Calculated values of the basal-plane lattice thermal conductivity at 300 K and formation energy are presented for 13 crystals that contain gallium. The calculations were carried out with the unnamed code at the r2SCAN level. The column for mean atomic mass is taken from the formula and is not a result of the calculations.

| crystal | structure | mean atomic mass (u) | basal-plane lattice thermal conductivity at 300 K (W/(m K)) | formation energy (eV/atom) |
|---|---|---|---|---|
| Ga2O3 | R3m | 37 | 7.7 | -2.0011 |
| Zn2GaIn3O8 | R-3m | 48 | 13.9 | -1.7933 |
| Al2GaInN4 | P3m1 | 37 | 107.9 | -0.9165 |
| Zn2GaCuS4 | I-42m | 49 | 15.4 | -0.8624 |
| GaAlP2 | I-42d | 40 | 44.7 | -0.6343 |
| AlGa3InP5 | R3m | 51 | 42.7 | -0.5160 |
| Ga3InAs2P2 | P3m1 | 67 | 21.3 | -0.4138 |
| Al2GaSbAs2 | P3m1 | 66 | 32.5 | -0.4132 |
| Ga3In2N5 | I-4m2 | 51 | 91.2 | -0.3738 |
| Al3Ga2InSb6 | P3m1 | 89 | 22.5 | -0.2287 |
| Ga5InSb6 | P3m1 | 99 | 16.8 | -0.2054 |
| AlGaBiAs | P3m1 | 95 | 10.6 | -0.2025 |
| AlGaBi2 | I-42d | 129 | 19.8 | -0.0104 |

Of the crystals considered, Al2GaInN4 has the highest basal-plane lattice thermal conductivity at 300 K, at 107.9 W/(m K), whereas Ga2O3 has the lowest, at 7.7 W/(m K). Comparison of the mean atomic mass with the basal-plane lattice thermal conductivity at 300 K reveals no consistent trend across these crystals.